## Volume per atom and formation energy for a set of crystals that contain gallium

I ran PBEsol calculations in VASP 6.6.1 for 7 crystals that contain gallium, and the table below gives the volume per atom and formation energy that came out of them.

| crystal | structure | volume per atom (Å³) | formation energy (eV/atom) |
|---|---|---|---|
| Al3GaPN3 | Cm | 12.68 | -0.886 |
| Sc3Al3Ga2P8 | Cmm2 | 22.20 | -0.600 |
| Al3Ga2Sb2As3 | Cm | 25.12 | -0.267 |
| Ga4SbAs2P3 | Cm | 22.70 | -0.138 |
| Al5GaP4N2 | Cm | 16.58 | -0.602 |
| YSc4GaN6 | Cm | 11.55 | -1.667 |
| Hf6Ga2Fe | P-62m | 18.50 | -0.385 |

- The formation energy and the volume per atom broadly go together here, so that a higher formation energy usually comes with a larger volume per atom.
- Ga4SbAs2P3 and Al3Ga2Sb2As3 go against the trend. With a formation energy of -0.138 eV/atom, Ga4SbAs2P3 lies above Al3Ga2Sb2As3 at -0.267 eV/atom, while its volume per atom is smaller, at 22.70 Å³ against 25.12 Å³.
- A similar formation energy does not guarantee a similar volume per atom: Sc3Al3Ga2P8 and Al5GaP4N2 have formation energies of -0.600 eV/atom and -0.602 eV/atom but volumes per atom of 22.20 Å³ and 16.58 Å³.